This section looks at 9 bismuth-doped crystals. For each of them, the gap between filled and empty levels and maximum atomic spin moment were calculated with PBE, using VASP.

| crystal | crystal structure | defect | gap between filled and empty levels (eV) | max. spin moment of an atom (μB) |
|---|---|---|---|---|
| Mn2Cd3Te5 | R3m | Bi-doped, cell of 30 atoms | 0.0 | 4.322 |
| S | P3_221 | Bi-doped, cell of 27 atoms | 0.6 | 0.383 |
| K2Te | Immm | Bi-doped, +1% biaxial strain in the (110) plane, cell of 24 atoms | 0.0 | 0.331 |
| ZrHfSi2O8 | I-4m2 | Bi-doped, cell of 36 atoms | 0.5 | 0.314 |
| MgCdS2 | R3m | Bi-doped, cell of 28 atoms | 0.0 | 0.270 |
| Ga2CdSe4 | I-4 | Bi-doped, cell of 35 atoms | 0.0 | 0.225 |
| SiO2 | C2/c | Bi-doped, cell of 36 atoms | 0.4 | 0.217 |
| HfO2 | P2_1/c | Bi-doped, cell of 24 atoms | 0.1 | 0.191 |
| ZrO2 | P4_2/nmc | Bi-doped, cell of 24 atoms | 0.2 | 0.162 |

Taking only the 3 crystals that contain cadmium, the mean gap between filled and empty levels comes out as 0.0 eV, compared with 0.3 eV for the remaining ones. Comparing the gap between filled and empty levels with the maximum atomic spin moment does not show a clear pattern in this table.